# The maximum atomic spin moment and maximum gap near the Fermi level of point defects in crystals that contain hafnium

Here we compare 9 point defects in crystals that contain hafnium by their maximum atomic spin moment and maximum gap near the Fermi level. The values are not measured but calculated, with PBE in VASP.

| crystal | crystal structure | defect | max. spin moment of an atom (μB) | max. gap near the Fermi level (eV) |
|---|---|---|---|---|
| ZrHf2MoO8 | Amm2 | O vacancy (site 3 of 6), cell of 23 atoms | 1.677 | 1.30 |
| HfTiO4 | Cm | 12.5% N | 0.525 | 1.68 |
| HfTiSi2O8 | I-4m2 | N-doped, cell of 36 atoms | 0.519 | 1.22 |
| Sr2HfTiO6 | I4/m | N-doped, cell of 40 atoms | 0.484 | 1.59 |
| HfSiO4 | I4_1/amd | As-doped, cell of 36 atoms | 0.365 | 1.99 |
| HfZn2SnO6 | R3 | 25% Ag | 0.350 | 1.69 |
| HfGeO4 | Cmmm | Ag-doped, cell of 24 atoms | 0.304 | 1.41 |
| Li2HfMoO6 | R3 | V-doped, cell of 40 atoms | 0.185 | 2.32 |
| ZrHfO4 | I-4m2 | Bi-doped, cell of 30 atoms | 0.181 | 2.53 |

As a rule, though not always, the crystals whose maximum gap near the Fermi level is larger are those whose maximum atomic spin moment is smaller. Not every pair fits, however. For HfTiO4 with 12.5% N and Ag-doped HfGeO4 the maximum gap near the Fermi level is 1.68 eV and 1.41 eV, and the maximum atomic spin moment is 0.525 μB and 0.304 μB, so the larger maximum gap near the Fermi level here goes with the larger maximum atomic spin moment. Looking down the column for maximum gap near the Fermi level, we find the largest value for Bi-doped ZrHfO4 (2.53 eV) and the smallest for N-doped HfTiSi2O8 (1.22 eV).